Listed below are the density and electronic permittivity of 7 crystals of space group P3m1, each computed at the PBE level with VASP 6.6.1.

\begin{tabular}{lrr}
\hline
crystal & density (g/cm³) & electronic relative permittivity \\
\hline
Zr2TiPb3O9 & 7.7 & 6.4 \\
La2YScO6 & 5.8 & 4.9 \\
ZnPbS2 & 5.2 & 7.1 \\
Zn3SeS2 & 4.4 & 6.4 \\
MgCd2S3 & 3.8 & 5.3 \\
Mg3TeSeS & 3.1 & 4.8 \\
Mg2SeS & 2.7 & 4.3 \\
\hline
\end{tabular}

The density ranged from 2.7 g/cm³ for Mg2SeS to 7.7 g/cm³ for Zr2TiPb3O9. The density tended to be higher where the electronic permittivity was higher, with some exceptions. Compared with La2YScO6, Zn3SeS2 had a higher electronic permittivity (6.4 against 4.9) but a lower density (4.4 g/cm³ against 5.8 g/cm³), contrary to the trend. Grouping the crystals showed that the 3 that contain magnesium had an average density of 3.2 g/cm³, while the remaining ones had an average of 5.8 g/cm³.